## Crystals of space group I-42m that contain sulfur, with calculated lattice parameter c, elastic constant C44, formation energy and longitudinal speed of sound

Calculations with MACE-MPA-0 in MACE gave the lattice parameter c, elastic constant C44, formation energy and longitudinal speed of sound of the 7 crystals of space group I-42m that contain sulfur listed here.

| crystal | c (Å) | C44 (GPa) | formation energy (eV/atom) | longitudinal speed of sound (km/s) |
|---|---|---|---|---|
| Cu2PS4 | 9.2691 | 28.48 | −0.2602 | 4.23 |
| GaInAg2S4 | 12.2284 | 24.13 | −0.4676 | 4.14 |
| Mg2AlCuS4 | 10.9822 | 32.02 | −1.1089 | 5.96 |
| AlGaAg2S4 | 12.3307 | 24.72 | −0.6130 | 4.57 |
| MnIn2AgS4 | 11.8447 | 15.19 | −0.4578 | 3.83 |
| Mg2InCuS4 | 11.2596 | 31.26 | −0.9487 | 5.20 |
| MnAg2SnS4 | 11.9153 | 19.43 | −0.3502 | 3.92 |

Of the crystals listed, Mg2AlCuS4 had the highest longitudinal speed of sound, 5.96 km/s, and MnIn2AgS4 had the lowest longitudinal speed of sound, 3.83 km/s. The crystals with the higher elastic constant C44 generally also had the higher longitudinal speed of sound. Compared with AlGaAg2S4, Cu2PS4 had a higher elastic constant C44, 28.48 GPa against 24.72 GPa, but a lower longitudinal speed of sound, 4.23 km/s against 4.57 km/s, contrary to the tendency. Averaged over the 3 crystals that contain copper, the longitudinal speed of sound was 5.13 km/s, and over the rest 4.12 km/s. The calculations did not settle whether each of these crystals can be made. Some of them exist only on paper.